### Computed minimum direct gap, formation energy and mean nearest-neighbour distance of crystals that contain tin

The table lists the minimum direct gap, formation energy and mean nearest-neighbour distance of 8 crystals that contain tin, calculated with rev-vdW-DF2 in VASP 6.6.1.

| crystal | minimum direct gap (eV) | formation energy (eV/atom) | mean nearest-neighbour distance (Å) |
|---|---|---|---|
| CaCdSnO3 (P4mm) | 0.94 | -1.6919 | 2.2438 |
| SnPHO3 (Cc) | 3.59 | -1.6304 | 1.6074 |
| GeSnO2 (Pmm2) | 0.74 | -1.3301 | 2.1295 |
| HfSnSeS3 (P3m1) | 1.39 | -1.0266 | 2.5900 |
| Sc2SnTe4 (I-4m2) | 0.38 | -0.8560 | 2.9060 |
| Sn4SeS7 (P3m1) | 0.98 | -0.4868 | 2.6096 |
| Sn2Se3S (P2/m) | 0.66 | -0.3774 | 2.6793 |
| Zn2SnTeSe2 (P3m1) | 0.53 | -0.3583 | 2.6053 |

Across the table, the mean nearest-neighbour distance mostly decreased where the minimum direct gap increased. The comparison of HfSnSeS3 with GeSnO2 ran counter to this: a minimum direct gap of 1.39 eV against 0.74 eV came with a mean nearest-neighbour distance of 2.5900 Å against 2.1295 Å, so the mean nearest-neighbour distance of HfSnSeS3 was larger.